This table contains 13 films that contain carbon. For each, the work function and density of states near the Fermi level were calculated with PBE in the unnamed plane-wave code.

```
crystal          crystal structure                   film  work function (eV)  DOS within 0.2 eV of the Fermi level (states/eV per atom)
Ta3CN2(010)                   Amm2                  4.6 Å                4.30                                                      1.059
Nb3CN2(11-20)                P-6m2                  4.5 Å                3.82                                                      0.853
Ti2AlC(11-20)             P6_3/mmc                  4.6 Å                3.74                                                      0.832
Nb2CN(100)                    Imm2                  9.0 Å                3.93                                                      0.628
TaVC2(10-10)                  R-3m                  3.6 Å                3.94                                                      0.600
Sc2CN(110)                  P4/mmm                  4.6 Å                4.09                                                      0.572
TaNbCN(11-20)                  R3m                  9.5 Å                3.85                                                      0.464
VSiC2(11-20)                  P3m1                  6.3 Å                4.36                                                      0.459
Hf3CN2(110)                 I4/mmm                  4.6 Å                2.70                                                      0.455
Ta3V2WC6(11-20)                  –  9 Å, W at the surface                4.48                                                      0.449
NbC(001)                 rock salt                 17.9 Å                3.67                                                      0.393
HfVWC3(11-20)                 P3m1                  9.4 Å                4.02                                                      0.323
GePb3C2(11-20)                P3m1                  6.0 Å                3.59                                                      0.257
```

The density of states near the Fermi level and the work function appear unrelated in these data.